Crystals of space group R-3m: calculated volume per atom and longitudinal speed of sound

The table below lists the volume per atom and longitudinal speed of sound of 12 crystals of space group R-3m, which I calculated with PET-OMat-S in UPET.

```
crystal     volume per atom (Å³)  longitudinal speed of sound (km/s)
GdLuTe2                    29.11                                 3.2
ScTlS2                     23.60                                 4.0
Mg3ZnSe4                   20.55                                 4.7
MnW3                       15.16                                 5.0
AlNiCu2                    12.31                                 5.4
Ni6Pt                      11.72                                 5.5
CrAl3Cd2S8                 19.80                                 5.8
AlRh                       14.24                                 5.9
Al4NiIrRu2                 13.18                                 6.3
NbVSi2                     15.85                                 6.4
NbCrN2                      9.84                                 7.7
ZrTi2WC4                   10.92                                 7.9
```

GdLuTe2 has the largest volume per atom in the table, at 29.11 Å³, and NbCrN2 the smallest volume per atom, at 9.84 Å³. In general, a higher longitudinal speed of sound goes with a smaller volume per atom in this set, with some exceptions.

An example against the trend: NbVSi2 has a higher longitudinal speed of sound than AlNiCu2, 6.4 km/s compared with 5.4 km/s, and still a larger volume per atom, 15.85 Å³ compared with 12.31 Å³. Crystals that contain nickel (3 of them) average 12.40 Å³ in volume per atom, while the remaining ones average 17.67 Å³.